All the values in the table below come from calculations, not measurements: PET-MAD-S 1.6 in UPET was used to work out the change in volume per atom and distance to the site's neighbours of 9 point defects in crystals that contain zirconium.

| crystal | crystal structure | defect | change in volume (%) | mean distance to neighbours (Å) |
|---|---|---|---|---|
| ZrZn4As2P2 | P4/mmm | 25% Ge | -0.718 | 2.568 |
| ZrTiPd2Sn2 | P-4m2 | 25% Cu | -1.689 | 2.672 |
| ZrHf2TiSi4 | Pm | 25% Y, +4.5% biaxial strain in the (001) plane | 2.158 | 2.841 |
| Zr3VC4 | Pm-3m | Ta-doped, cell of 32 atoms | 0.731 | 2.329 |
| Zr4CN3 | R-3m | Nb-doped, cell of 32 atoms | -0.764 | 2.302 |
| ZrCuSiAs | P4/nmm | 12.5% Ge, +2% biaxial strain in the (001) plane | 0.121 | 2.752 |
| Zr2HfTi3N6 | Cm | 4.17% S | 2.228 | 2.417 |
| ZrAlNi | P-62m | 16.7% Ga | -0.285 | 2.834 |
| ZrHfGe2S2 | P4mm | 25% Si | -1.105 | 2.685 |

Of the crystals in the table, ZrHf2TiSi4 with 25% Y has the largest distance to the site's neighbours, at 2.841 Å, and Nb-doped Zr4CN3 has the smallest, at 2.302 Å. In this table, the change in volume per atom and the distance to the site's neighbours show no clear relation to each other.